Density of states near the Fermi level, net spin moment per atom and work function of films that contain cobalt

The following table brings together 13 films that contain cobalt, with density of states near the Fermi level, net spin moment per atom and work function for each, as calculated with LDA in the program SIESTA 5.4.2. All values refer to crystal structures that were relaxed beforehand with PBEsol.

| crystal | crystal structure | film | DOS within 0.2 eV of the Fermi level (states/eV per atom) | net moment per atom (μB) | work function (eV) |
|---|---|---|---|---|---|
| Fe2Co(100) | Fmmm | 4.2 Å | 1.532 | 2.41 | 3.82 |
| Fe2Co3(0001) | – | 10 Å, Fe at the surface | 1.226 | 1.84 | 5.16 |
| Co5Ni(001) | P2/m | 12.0 Å | 1.165 | 1.43 | 5.16 |
| ZnCrFeCo(110) | F-43m | 6.1 Å | 1.174 | 1.42 | 4.42 |
| FeCoNi2(110) | Pmmm | 6.0 Å | 1.002 | 1.42 | 5.15 |
| FeCo2Ge(110) | Heusler | 4.0 Å | 0.897 | 1.23 | 4.79 |
| CoPt(11-20) | R-3m | 6.7 Å | 1.381 | 1.10 | 4.92 |
| AlCo2Rh(110) | Pmmm | 6.3 Å | 1.338 | 0.77 | 4.95 |
| Co3RhRu2(100) | – | 9 Å, Rh at the surface | 1.502 | 0.70 | 4.90 |
| CoNi2Pt3(110) | P4/mmm | 7.5 Å | 1.461 | 0.68 | 5.45 |
| Co3IrRu2(100) | – | 9 Å, Ir at the surface | 1.508 | 0.58 | 5.17 |
| Co3PdPt2O6(010) | C2/m | 4.2 Å | 1.013 | 0.27 | 4.71 |
| Sr2CoCu2S2O2(100) | I4/mmm | 7.6 Å | 0.438 | 0.26 | 4.06 |

Sr2CoCu2S2O2(100) has the smallest net spin moment per atom in the table (0.26 μB), and Fe2Co(100) the largest (2.41 μB). In this set of crystals, the density of states near the Fermi level does not appear to depend in any clear way on the net spin moment per atom. Averaged over the 5 crystals that contain iron, the net spin moment per atom comes to 1.66 μB. The remaining crystals average 0.72 μB.